This table summarizes calculated values of electronic permittivity, volume per atom and Young's modulus for 7 crystals of space group Pm-3m. Each value comes from PBE, as implemented in VASP.

```
crystal,electronic relative permittivity,volume per atom (Å³),Young's modulus (GPa)
CsK3Cl4,2.301,36.185,20.1
Ca3PbF8,2.527,14.982,83.9
Na4Br3Cl,2.744,26.279,30.6
NaLi3Br4,3.220,22.777,36.2
K8Te3Se,3.446,44.558,18.2
Ba4SeS3,4.874,34.138,59.1
Ca3PI3,5.806,34.120,48.8
```

On the whole, the volume per atom is smaller where the Young's modulus is higher, although the trend is not strict. An example of an exception is provided by Ba4SeS3 and Na4Br3Cl. The Young's modulus is higher for Ba4SeS3 (59.1 GPa) than for Na4Br3Cl (30.6 GPa), but the volume per atom is larger for Ba4SeS3, at 34.138 Å³ against 26.279 Å³. Of all entries, Ca3PbF8 shows the highest Young's modulus and K8Te3Se the lowest.